### Project table of crystals of space group I-42d with longitudinal speed of sound, elastic constant C13 and lattice parameter a

What follows are 7 crystals of space group I-42d with their longitudinal speed of sound, elastic constant C13 and lattice parameter a. Every value comes from our own PBE calculations in VASP.

```
crystal  longitudinal speed of sound (km/s)  C13 (GPa)  a (Å)
BeGeAs2                                5.41      43.03   5.45
SiS2                                   4.75      22.80   5.64
ZnGeAs2                                4.62      42.55   5.75
LiInS2                                 4.24      32.26   5.74
LiInSe2                                3.38      26.54   6.04
LiInTe2                                2.87      20.01   6.52
CdCl2                                  1.49       5.23   6.04
```

The highest elastic constant C13 belongs to BeGeAs2, with 43.03 GPa, and the lowest elastic constant C13 to CdCl2, with 5.23 GPa. There is a rough trend in the table: a higher elastic constant C13 mostly comes with a higher longitudinal speed of sound. For LiInS2 and SiS2 the rule breaks down. The elastic constant C13 is 32.26 GPa for LiInS2 and 22.80 GPa for SiS2, while the longitudinal speed of sound is 4.24 km/s for LiInS2 and 4.75 km/s for SiS2, so the longitudinal speed of sound of LiInS2 is lower. For LiInS2 32.26 GPa, LiInSe2 26.54 GPa, LiInTe2 20.01 GPa, where one element steps down its group, the elastic constant C13 drops steadily from one member to the next.